For 12 crystals that contain tungsten I have put together the mean nearest-neighbour distance and density below. None of these numbers are measured. They come from PET-OMAD-S calculations run in UPET. Only the mean atomic mass is not a calculated value here. It is taken from the formula of each crystal.

```
crystal             structure  mean atomic mass (u)  mean nearest-neighbour distance (Å)  density (g/cm³)
TaW                      P2/m                 182.4                                 2.73            18.27
TaW4CN4                 P-6m2                  98.4                                 2.18            15.95
TiTaWMo                  Cmm2                 127.2                                 2.70            13.20
ZrHfNb2W2                Pmma                 137.2                                 2.85            12.17
WMo3N4                  P-6m2                  66.0                                 2.14            11.09
WSb2                     Pnnm                 142.5                                 2.73            10.48
NbW3O8                   Cmmm                  64.4                                 1.99             9.53
BaWO3        cubic perovskite                  73.8                                 2.18             9.38
TiNbAl2W2C2              P3m1                  73.3                                 2.28             9.08
WSnO5                    I4mm                  54.6                                 1.86             4.88
WSiO5                    I4mm                  41.7                                 1.72             4.68
CsRbW4S12               F-43m                  74.4                                 2.51             4.63
```

ZrHfNb2W2 has the largest mean nearest-neighbour distance in the table, at 2.85 Å. The smallest mean nearest-neighbour distance belongs to WSiO5, at 1.72 Å. There is a tendency for a larger mean nearest-neighbour distance to go with a higher mean atomic mass. It is a tendency, not a strict rule. Compare ZrHfNb2W2 with TaW: the mean nearest-neighbour distance is 2.85 Å for ZrHfNb2W2 and 2.73 Å for TaW, so ZrHfNb2W2 has the larger mean nearest-neighbour distance. Even so, its mean atomic mass of 137.2 u is lower than the 182.4 u of TaW.